A table of gap between filled and empty levels and maximum atomic spin moment for phosphorus-doped crystals that contain oxygen

The gap between filled and empty levels and maximum atomic spin moment in this table came from PBE calculations run in VASP, one for each of the 16 phosphorus-doped crystals that contain oxygen.

```
crystal      crystal structure                     defect  gap between filled and empty levels (eV)  max. spin moment of an atom (μB)
AlGaIn2O6                P-6m2  P-doped, cell of 30 atoms                                      0.00                             0.281
Bi2SeO2                 I4/mmm  P-doped, cell of 25 atoms                                      0.00                             0.231
Zn5CdO6                   P3m1  P-doped, cell of 36 atoms                                      0.00                             0.252
MgZnO2                    P3m1  P-doped, cell of 36 atoms                                      0.00                             0.315
InGaZnO4                   R3m  P-doped, cell of 28 atoms                                      0.00                             0.269
MgZnCd2S2O2               Amm2  P-doped, cell of 32 atoms                                      0.00                             0.208
Na2LiRh3O6                C2/m  P-doped, cell of 36 atoms                                      0.03                             0.150
MgZn3O4                   Pmm2  P-doped, cell of 32 atoms                                      0.07                             0.285
YInO3                      R32  P-doped, cell of 30 atoms                                      0.21                             0.322
Y2O3                      C2/m  P-doped, cell of 30 atoms                                      0.27                             0.299
TaNbO5                  Pmn2_1  P-doped, cell of 28 atoms                                      0.29                             0.371
HfTiSi2O8                I-4m2  P-doped, cell of 36 atoms                                      0.54                             0.346
ZrHf3O8                     P1  P-doped, cell of 24 atoms                                      0.58                             0.316
ScAlO3                     R32  P-doped, cell of 40 atoms                                      0.70                             0.301
HfO2                    P2_1/c  P-doped, cell of 24 atoms                                      0.72                             0.310
ZrHfTi2O8                 Pmm2  P-doped, cell of 24 atoms                                      0.77                             0.342
```

Crystals whose gap between filled and empty levels was larger usually had a maximum atomic spin moment that was larger as well, with some exceptions. Take P-doped MgZn3O4 and P-doped MgZnO2. P-doped MgZn3O4 had a larger gap between filled and empty levels (0.07 eV vs. 0.00 eV) but a smaller maximum atomic spin moment (0.285 μB vs. 0.315 μB), which went against the trend. We saw the same thing again with P-doped ScAlO3 and P-doped YInO3. Of the two, P-doped ScAlO3 had the larger gap between filled and empty levels (0.70 eV versus 0.21 eV), and still it had the smaller maximum atomic spin moment, 0.301 μB versus 0.322 μB. The 4 crystals that contain hafnium had a mean gap between filled and empty levels of 0.65 eV, compared with 0.13 eV for the others.